Below are calculated lattice parameter c, formation energy and density of states near the Fermi level for 12 crystals of the NiAs type. Method: r2SCAN, program: unnamed code.

| crystal | c (Å) | formation energy (eV/atom) | DOS within 0.2 eV of the Fermi level (states/eV per atom) |
|---|---|---|---|
| VS | 6.0619 | -1.0289 | 0.759 |
| AuSn | 5.5938 | -0.1306 | 0.307 |
| HfN | 5.4271 | -1.8642 | 0.250 |
| TaS | 6.6927 | -0.8106 | 0.571 |
| CuPt | 4.7327 | 0.2840 | 1.165 |
| TiP | 5.9322 | -1.2773 | 0.694 |
| NiAs | 5.0106 | -0.2994 | 0.488 |
| NbS | 6.6265 | -1.0943 | 0.662 |
| VAs | 6.4399 | -0.5356 | 0.706 |
| NbRh | 5.3924 | -0.1209 | 0.752 |
| BP | 5.0828 | 0.8620 | 0.254 |
| CoTe | 5.3261 | 0.0648 | 0.724 |

BP has the highest formation energy in the table at 0.8620 eV/atom, and HfN the lowest at -1.8642 eV/atom. On the whole, lattice parameter c goes down as formation energy goes up: where the formation energy is higher, the lattice parameter c tends to be smaller. TaS and HfN go against this. TaS has the higher formation energy of the two (-0.8106 eV/atom against -1.8642 eV/atom), yet its lattice parameter c is larger: 6.6927 Å against 5.4271 Å. The same thing happens with VAs and TiP. With -0.5356 eV/atom, VAs has the higher formation energy (against -1.2773 eV/atom for TiP), but its lattice parameter c is larger: 6.4399 Å against 5.9322 Å. VS -1.0289 eV/atom, NbS -1.0943 eV/atom, TaS -0.8106 eV/atom: a step down the group each time, but no steady rise or fall in the formation energy.